For 12 crystals of space group Pm that contain arsenic, the mean nearest-neighbour distance, Young's modulus and density given here were computed with PET-OMAD-S, using UPET 0.3.1.

| crystal | mean nearest-neighbour distance (Å) | Young's modulus (GPa) | density (g/cm³) |
|---|---|---|---|
| Al6AsN5 | 1.932 | 229.61 | 3.52 |
| Ga2In2AsN3 | 2.055 | 110.16 | 6.36 |
| Al5SbAsP3 | 2.405 | 92.03 | 3.14 |
| Ga5InAs4P2 | 2.416 | 91.46 | 5.03 |
| Ga2In4AsP5 | 2.450 | 83.15 | 4.78 |
| Al8InBSb4As6 | 2.452 | 77.51 | 4.30 |
| Al4GaIn5As6P4 | 2.453 | 79.20 | 4.52 |
| In6AsP5 | 2.551 | 78.98 | 4.92 |
| Al6Sb5As | 2.597 | 74.57 | 4.18 |
| NaLaAl2As2 | 2.677 | 49.20 | 4.24 |
| KLaAl2As2 | 2.742 | 33.40 | 3.47 |
| RbLaAl2As2 | 2.764 | 36.72 | 3.72 |

Of the crystals in the table, Al6AsN5 has the highest Young's modulus, at 229.61 GPa, and KLaAl2As2 has the lowest, at 33.40 GPa. On the whole, the Young's modulus runs against the mean nearest-neighbour distance. Where the mean nearest-neighbour distance is larger, the Young's modulus is usually lower. Not every pair follows it, however. For Al4GaIn5As6P4 the mean nearest-neighbour distance is 2.453 Å and for Al8InBSb4As6 it is 2.452 Å, so Al4GaIn5As6P4 has the larger mean nearest-neighbour distance, but its Young's modulus of 79.20 GPa is higher than the 77.51 GPa found for Al8InBSb4As6. Separating out the 3 crystals that contain lanthanum gives a mean Young's modulus of 39.77 GPa for that group and 101.85 GPa for the remainder. Replacing one element by the next one down its group does not change the Young's modulus in a single direction: NaLaAl2As2 49.20 GPa, KLaAl2As2 33.40 GPa, RbLaAl2As2 36.72 GPa.